This table brings together 9 crystals that contain lithium and reports their density of states near the Fermi level and Fermi velocity, which we compute with PBE in CP2K. The crystal structures rest on a relaxation with PBEsol, carried out before the present calculations. The formula alone determines the mean atomic mass, so this column is not a calculated result.

| crystal | structure | mean atomic mass (u) | DOS within 0.2 eV of the Fermi level (states/eV per atom) | mean Fermi velocity (×10⁵ m/s) |
|---|---|---|---|---|
| LiAl | Fd-3m | 17.0 | 0.2 | 5.521 |
| LiAg2Sn | Heusler | 85.3 | 0.2 | 12.295 |
| LiZn | Fd-3m | 36.2 | 0.3 | 10.234 |
| LiCd | Fd-3m | 59.7 | 0.3 | 10.462 |
| LiInAgPd | F-43m | 84.0 | 0.3 | 10.672 |
| Li2GaRh | F-43m | 46.6 | 0.3 | 7.808 |
| Li3Au | Fm-3m | 54.4 | 0.3 | 7.129 |
| Li2GaPt | F-43m | 69.7 | 0.3 | 8.685 |
| Li2InPd | F-43m | 58.8 | 0.4 | 9.006 |

On the whole, the mean atomic mass grows with the Fermi velocity: where the Fermi velocity is higher, the mean atomic mass is mostly higher too. Compare LiZn with Li3Au: the Fermi velocity of LiZn, 10.234 ×10⁵ m/s, exceeds that of Li3Au, 7.129 ×10⁵ m/s, yet the mean atomic mass of LiZn, 36.2 u, is lower than the 54.4 u of Li3Au. The Fermi velocity ranges from 5.521 ×10⁵ m/s for LiAl to 12.295 ×10⁵ m/s for LiAg2Sn.